Crystals that contain phosphorus: effective electron mass and transverse speed of sound

The table lists the effective electron mass and transverse speed of sound of 7 crystals that contain phosphorus, calculated with r2SCAN in the unnamed plane-wave code.

```
crystal,structure,electron mass (mₑ),transverse speed of sound (km/s)
In6SbAsP4,C222,0.041,2.462
K2ZnCdP2,P-6m2,0.110,2.717
Ga3InSbP3,R3m,0.104,3.004
AlGaInP3,P6_3mc,0.323,3.432
Ga5AsP3N,Imm2,0.118,3.558
TaNbP2O10,P4mm,1.649,3.735
ZnSiP2,I-42d,0.346,4.192
```

Where the effective electron mass is larger, the transverse speed of sound tends to be higher as well. Compare K2ZnCdP2 and Ga3InSbP3: K2ZnCdP2 has the larger effective electron mass (0.110 mₑ, 0.104 mₑ), but the lower transverse speed of sound (2.717 km/s, 3.004 km/s). ZnSiP2 has the highest transverse speed of sound in the table, 4.192 km/s. In6SbAsP4 has the lowest transverse speed of sound, 2.462 km/s. Those that contain indium, 3 in all, average 2.966 km/s in transverse speed of sound. The remaining crystals average 3.550 km/s.